Calculations with HSEsol in VASP 6.6.1 supply the band gaps of 12 crystals of space group I-42m, which the following table sets side by side. A prior relaxation with PBE fixes the crystal structures used here. The formula alone fixes the mean atomic mass, so this column is not a computed result.

```
crystal      mean atomic mass (u)  band gap (eV)
Li3PS4                      22.50           3.87
K2Li2HfTiN4                 37.45           2.90
LaLuAl2O6                   46.38           5.32
LaAl2BiO6                   49.78           3.61
ZrHf2TiO8                   52.01           4.96
AlGaAg2S4                   55.09           1.94
HfSn3O8                     55.22           2.93
Hf3SnO8                     65.18           5.12
Cu2ZnSnSe4                  78.38           0.41
MnAl2Te4                    88.47           1.87
In2CdSe4                    93.99           1.48
TiCdCu2Te4                  99.72           1.08
```

Between Cu2ZnSnSe4, at 0.41 eV, and LaLuAl2O6, at 5.32 eV, lie the band gaps of all the other crystals. Sort the crystals by mean atomic mass, and their band gaps mostly run the other way. Compare Hf3SnO8 with K2Li2HfTiN4. The mean atomic mass is higher for Hf3SnO8, 65.18 u against 37.45 u, and still the band gap of Hf3SnO8 is larger: 5.12 eV against 2.90 eV. Split the table in two: 5 crystals contain oxygen and average a band gap of 4.39 eV, and the remaining ones average 1.94 eV.